**Crystals of three elements: net spin moment per atom, volume per atom and density**

For 6 crystals of three elements, we calculated net spin moment per atom, volume per atom and density with LDA+U, using VASP. The results are given in the following table. The mean atomic mass requires no calculation of the crystal. It is obtained from the formula alone.

| crystal | net moment per atom (μB) | volume per atom (Å³) | density (g/cm³) | mean atomic mass (u) |
|---|---|---|---|---|
| LiTiTe2 (P-3m1) | 0.25 | 22.54 | 5.71 | 78 |
| SrMnO3 (P6_3/mmc) | 0.60 | 11.87 | 5.33 | 38 |
| BaMnO3 (P6_3/mmc) | 0.60 | 13.23 | 6.03 | 48 |
| CrNiF4 (Cmmm) | 1.00 | 11.15 | 4.64 | 31 |
| MnNiF4 (Cmmm) | 1.17 | 11.28 | 4.65 | 32 |
| DyPtBi (half-Heusler) | 1.64 | 24.07 | 13.03 | 189 |

The volume per atom ranges from 11.15 Å³ for CrNiF4 to 24.07 Å³ for DyPtBi. Sorting the crystals by mean atomic mass gives exactly the same order as sorting them by volume per atom, with no exception.